# Calculated surface energy and mean nearest-neighbour distance for films that contain antimony

Calculated surface energy and mean nearest-neighbour distance of 14 films that contain antimony are collected in the table. All values were obtained with PET-OMAD-S in UPET.

```json
[
  {"crystal": "Ga2InSbAs2(11-20)", "crystal structure": "P3m1", "film": "4.2 Å", "surface energy (J/m²)": 0.46, "mean nearest-neighbour distance (Å)": 2.4830},
  {"crystal": "Ga3InSbAs3(010)", "crystal structure": "Cm", "film": "8.3 Å", "surface energy (J/m²)": 0.52, "mean nearest-neighbour distance (Å)": 2.4926},
  {"crystal": "GaIn2Sb2As(100)", "crystal structure": "Imm2", "film": "8.8 Å", "surface energy (J/m²)": 0.42, "mean nearest-neighbour distance (Å)": 2.5855},
  {"crystal": "Al2Ga3Sb4As(100)", "crystal structure": "Imm2", "film": "6.4 Å", "surface energy (J/m²)": 0.58, "mean nearest-neighbour distance (Å)": 2.5889},
  {"crystal": "In3SbAsP(11-20)", "crystal structure": "P3m1", "film": "6.5 Å", "surface energy (J/m²)": 0.51, "mean nearest-neighbour distance (Å)": 2.6166},
  {"crystal": "AlIn2Sb2As(010)", "crystal structure": "Imm2", "film": "19.8 Å", "surface energy (J/m²)": 0.42, "mean nearest-neighbour distance (Å)": 2.6189},
  {"crystal": "Al2Ga3InSb6(10-10)", "crystal structure": "P31m", "film": "6.6 Å", "surface energy (J/m²)": 0.51, "mean nearest-neighbour distance (Å)": 2.6429},
  {"crystal": "In6SbAs5(010)", "crystal structure": "Cm", "film": "19.6 Å", "surface energy (J/m²)": 0.53, "mean nearest-neighbour distance (Å)": 2.6442},
  {"crystal": "SnSb2Te2S2(10-11)", "crystal structure": "R-3m", "film": "10.6 Å", "surface energy (J/m²)": 0.21, "mean nearest-neighbour distance (Å)": 2.6802},
  {"crystal": "BiSb3Te5Se(010)", "crystal structure": "Cm", "film": "4.3 Å", "surface energy (J/m²)": 0.25, "mean nearest-neighbour distance (Å)": 2.7404},
  {"crystal": "In2SbP(11-20)", "crystal structure": "R-3m", "film": "6.0 Å", "surface energy (J/m²)": 0.60, "mean nearest-neighbour distance (Å)": 2.7444},
  {"crystal": "InSb(110)", "crystal structure": "zinc blende", "film": "4.6 Å", "surface energy (J/m²)": 0.38, "mean nearest-neighbour distance (Å)": 2.7853},
  {"crystal": "Bi3SbTe5Se(010)", "crystal structure": "Cm", "film": "8.6 Å", "surface energy (J/m²)": 0.38, "mean nearest-neighbour distance (Å)": 2.8167},
  {"crystal": "Zr2Sb(100)", "crystal structure": "I4/mmm", "film": "10.2 Å", "surface energy (J/m²)": 1.57, "mean nearest-neighbour distance (Å)": 2.8919}
]
```

The mean nearest-neighbour distance and the surface energy show no clear relation in this set. Separating the 3 crystals that contain tellurium from the rest gives a mean surface energy of 0.28 J/m² for this group and 0.59 J/m² for the remainder.